### Outward shift of the neighbours and maximum shift of a host atom of point defects in crystals that contain silicon

Each row gives one of 9 point defects in crystals that contain silicon, with the outward shift of the neighbours and maximum shift of a host atom calculated with PBEsol in GPAW 26.7.0.

<table>
<tr><th>crystal</th><th>crystal structure</th><th>defect</th><th>mean outward shift of neighbours (Å)</th><th>max. shift of a host atom (Å)</th></tr>
<tr><td>Si3Ge2Sn</td><td>P3m1</td><td>Sn vacancy, +1% biaxial strain in the (0001) plane, cell of 23 atoms</td><td>-0.79</td><td>2.718</td></tr>
<tr><td>SiGe6Sn</td><td>P3m1</td><td>Sn vacancy, cell of 31 atoms</td><td>-0.54</td><td>0.651</td></tr>
<tr><td>Si3Ge3Sn2</td><td>P3m1</td><td>Si vacancy (site 1 of 3), cell of 31 atoms</td><td>-0.50</td><td>1.510</td></tr>
<tr><td>Si3Ge7</td><td>Imm2</td><td>Si vacancy (site 1 of 2), cell of 29 atoms</td><td>-0.40</td><td>0.767</td></tr>
<tr><td>Si2GeN4</td><td>P2_1/m</td><td>N vacancy (site 2 of 4), cell of 27 atoms</td><td>-0.11</td><td>0.232</td></tr>
<tr><td>Ta2W2Si5Ge3</td><td>Pm</td><td>Ge-on-Si antisite (site 4 of 5), cell of 24 atoms</td><td>0.02</td><td>0.028</td></tr>
<tr><td>CrSi2</td><td>P6_222</td><td>Si-on-Cr antisite, cell of 27 atoms</td><td>0.03</td><td>0.200</td></tr>
<tr><td>Ta3NbSi4C8</td><td>I-4m2</td><td>Ta vacancy (site 2 of 2), cell of 31 atoms</td><td>0.10</td><td>0.100</td></tr>
<tr><td>Si4Ge5Sn</td><td>Cm</td><td>Sn-on-Si antisite (site 4 of 4), cell of 30 atoms</td><td>0.17</td><td>0.176</td></tr>
</table>

At 2.718 Å, the maximum shift of a host atom of the Sn vacancy in Si3Ge2Sn is the largest in the table. That of the Ge-on-Si antisite in Ta2W2Si5Ge3, at 0.028 Å, is the smallest. Where the outward shift of the neighbours is larger, the maximum shift of a host atom is usually smaller. One exception is the Sn-on-Si antisite in Si4Ge5Sn. It has a larger outward shift of the neighbours than the Ge-on-Si antisite in Ta2W2Si5Ge3, 0.17 Å against 0.02 Å, but a larger maximum shift of a host atom, 0.176 Å against 0.028 Å. The 4 crystals that contain tin have a mean maximum shift of a host atom of 1.264 Å. The others average 0.265 Å.